# Maximum atomic spin moment, change in volume per atom and maximum gap near the Fermi level for a set of point defects in crystals that contain hafnium

This table holds calculated maximum atomic spin moment, change in volume per atom and maximum gap near the Fermi level for 9 point defects in crystals that contain hafnium. The calculations were done in VASP 6.6.1 at the PBEsol level.

| crystal | crystal structure | defect | max. spin moment of an atom (μB) | change in volume (%) | max. gap near the Fermi level (eV) |
|---|---|---|---|---|---|
| Zr3HfO8 | Amm2 | 6.25% N | 0.42 | 0.7 | 2.786 |
| HfSnO4 | I4_1md | 6.25% N | 0.53 | 1.0 | 1.020 |
| ZrHfTi2O8 | P2 | Ta-doped, cell of 24 atoms | 0.30 | 1.6 | 3.001 |
| HfTiNi2O6 | R3 | Au-doped, cell of 40 atoms | 1.52 | 2.2 | 0.331 |
| Ba2HfTiO6 | Fm-3m | V-doped, cell of 40 atoms | 0.85 | −0.6 | 1.694 |
| ZrHfO4 | P2_1/m | In-doped, cell of 24 atoms | 0.38 | 1.2 | 3.956 |
| ZrHf2TiO8 | P-42m | Ta-doped, cell of 24 atoms | 0.38 | −0.5 | 3.335 |
| HfSiO4 | F-43m | Ga-doped, cell of 24 atoms | 0.10 | 4.1 | 4.739 |
| Li8HfO6 | R-3 | 16.7% N | 0.50 | 2.9 | 3.809 |

There is a tendency for the maximum atomic spin moment to be smaller when the maximum gap near the Fermi level is larger. One exception is Li8HfO6 with 16.7% N. Its maximum gap near the Fermi level is larger than that of Ta-doped ZrHfTi2O8 (3.809 eV against 3.001 eV), and still its maximum atomic spin moment, at 0.50 μB, is larger than that of Ta-doped ZrHfTi2O8, at 0.30 μB. No crystal in the table exceeds the maximum gap near the Fermi level of Ga-doped HfSiO4, which is 4.739 eV, and none falls below that of Au-doped HfTiNi2O6, which is 0.331 eV.